### Calculation record: maximum atomic spin moment and gap between filled and empty levels of point defects in crystals that contain gallium

The table lists the calculated maximum atomic spin moment and gap between filled and empty levels of 10 point defects in crystals that contain gallium. All values were obtained with r2SCAN in the unnamed code. All calculations start from structures relaxed earlier with PBE.

```
crystal      crystal structure                                                                                         defect  max. spin moment of an atom (μB)  gap between filled and empty levels (eV)
GaB5As6                     Cm                                                     As vacancy (site 4 of 6), cell of 35 atoms                             0.300                                      0.00
LaSc2GaO6                   R3                                                     Sc vacancy (site 2 of 2), cell of 39 atoms                             0.372                                      0.00
Al3GaO6                     Cm                                                                     Zn-doped, cell of 40 atoms                             0.113                                      0.00
AlGaIn4N6                   Cm                                                               N interstitial, cell of 37 atoms                             0.279                                      0.00
GaInP2                  Pmn2_1  P vacancy (next to 1 Ga and 3 In), −2.25% biaxial strain in the (001) plane, cell of 31 atoms                             0.095                                      0.00
AlGa5N6                     Cm                                                     Ga vacancy (site 4 of 5), cell of 23 atoms                             0.548                                      0.13
GaInCdSe4                  I-4                                                                     Pb-doped, cell of 35 atoms                             0.137                                      0.15
AlGa3O6                     Cm                                                     Ga vacancy (site 2 of 3), cell of 39 atoms                             0.733                                      0.18
Y2AlGa2InN6                 P1                                                      Y vacancy (site 1 of 2), cell of 35 atoms                             0.615                                      0.33
YGa9In2N12                  P1                                                     Ga vacancy (site 4 of 9), cell of 23 atoms                             0.605                                      0.52
```

In most cases, a larger maximum atomic spin moment goes with a larger gap between filled and empty levels. The tendency does not hold for the Sc vacancy in LaSc2GaO6 compared with Pb-doped GaInCdSe4. Although the maximum atomic spin moment of the Sc vacancy in LaSc2GaO6 is larger, at 0.372 μB against 0.137 μB, its gap between filled and empty levels of 0.00 eV is smaller than the 0.15 eV of Pb-doped GaInCdSe4. For the 4 crystals that contain nitrogen, the mean gap between filled and empty levels is 0.24 eV. The remaining entries average 0.06 eV.